The volume per atom, formation energy and net spin moment per atom of 11 crystals of space group Cmmm were calculated with PBE+U, using VASP 6.6.1, and are given in the table.

```
crystal,volume per atom (Å³),formation energy (eV/atom),net moment per atom (μB)
NaGd4MnO8,13.13,-3.08,2.3
Ba2La2Mn4O11,13.35,-2.81,0.8
Rb4MnPd3F12,16.29,-2.35,0.2
MgCo5F12,11.93,-2.62,0.2
Sr4HfCr3O12,12.33,-2.87,0.1
Ni2Cu3AgF12,12.42,-1.92,0.0
KNi2F7,12.40,-2.09,0.0
LiLa4CoO8,13.18,-3.25,0.0
GdPtGe3,20.50,-0.61,0.0
NiPdPt2O6,11.41,-1.03,0.0
NaMn2F7,14.07,-2.73,0.0
```

GdPtGe3 has the largest volume per atom at 20.50 Å³. NiPdPt2O6 has the smallest volume per atom at 11.41 Å³. In this set, volume per atom does not follow net spin moment per atom in any clear way. Mean volume per atom: 12.08 Å³ for the 3 crystals that contain nickel, 14.35 Å³ for the others.